Here are 6 crystals of space group Fddd that contain silicon with their lattice parameter a, lattice parameter b and density. The values were calculated with SevenNet-l3i5, using SevenNet 0.13.0. The mean atomic mass is not a result of the calculations. It follows directly from the formula.

| crystal | a (Å) | b (Å) | mean atomic mass (u) | density (g/cm³) |
|---|---|---|---|---|
| HfSi2 | 5.07 | 8.422 | 78 | 8.08 |
| ZrSi2 | 5.24 | 8.492 | 49 | 4.85 |
| VSi2 | 4.55 | 7.958 | 36 | 4.65 |
| TiSi2 | 4.81 | 8.265 | 35 | 4.06 |
| Cr2SiO4 | 5.77 | 9.881 | 28 | 4.02 |
| SiO2 | 4.77 | 9.515 | 20 | 2.37 |

As a rough guide, the crystals whose lattice parameter b is larger are mostly also the ones whose lattice parameter a is larger. An example that does not fit is SiO2, whose lattice parameter b of 9.515 Å is larger than the 8.422 Å of HfSi2, while its lattice parameter a, at 4.77 Å, is smaller than the 5.07 Å of HfSi2.